The table lists the density and mean nearest-neighbour distance of 10 crystals of space group P6/mmm that contain boron, calculated with SevenNet-l3i5 in SevenNet. The mean atomic mass is simply worked out from the formula, not obtained from the calculations.

```json
[
  {"crystal": "HfB2", "density (g/cm³)": 11.1, "mean atomic mass (u)": 66.70, "mean nearest-neighbour distance (Å)": 2.0506},
  {"crystal": "CrMoB4", "density (g/cm³)": 6.4, "mean atomic mass (u)": 31.86, "mean nearest-neighbour distance (Å)": 1.9419},
  {"crystal": "CrB2", "density (g/cm³)": 5.3, "mean atomic mass (u)": 24.54, "mean nearest-neighbour distance (Å)": 1.9007},
  {"crystal": "AlB2", "density (g/cm³)": 3.1, "mean atomic mass (u)": 16.20, "mean nearest-neighbour distance (Å)": 1.9534},
  {"crystal": "LuB2", "density (g/cm³)": 9.6, "mean atomic mass (u)": 65.53, "mean nearest-neighbour distance (Å)": 2.1275},
  {"crystal": "YB2", "density (g/cm³)": 5.0, "mean atomic mass (u)": 36.84, "mean nearest-neighbour distance (Å)": 2.1756},
  {"crystal": "YNi4B", "density (g/cm³)": 7.4, "mean atomic mass (u)": 55.75, "mean nearest-neighbour distance (Å)": 2.2523},
  {"crystal": "TaB2", "density (g/cm³)": 12.1, "mean atomic mass (u)": 67.52, "mean nearest-neighbour distance (Å)": 2.0098},
  {"crystal": "YCo3NiB", "density (g/cm³)": 7.5, "mean atomic mass (u)": 55.87, "mean nearest-neighbour distance (Å)": 2.2558},
  {"crystal": "ZrRu3B2", "density (g/cm³)": 9.0, "mean atomic mass (u)": 69.34, "mean nearest-neighbour distance (Å)": 2.3096}
]
```

The mean atomic mass mostly follows the density: crystals with a higher density generally show a higher mean atomic mass. Not every pair follows the tendency. HfB2 has the higher density (11.1 g/cm³, compared with 9.0 g/cm³ for ZrRu3B2), yet its mean atomic mass is lower (66.70 u, compared with 69.34 u). The heavier atoms of ZrRu3B2 do not make it denser than HfB2, because they take up more room: 12.81 Å³ per atom compared with 9.97 Å³. No crystal in the table has a density above that of TaB2, which is 12.1 g/cm³, and none has one below that of AlB2, which is 3.1 g/cm³.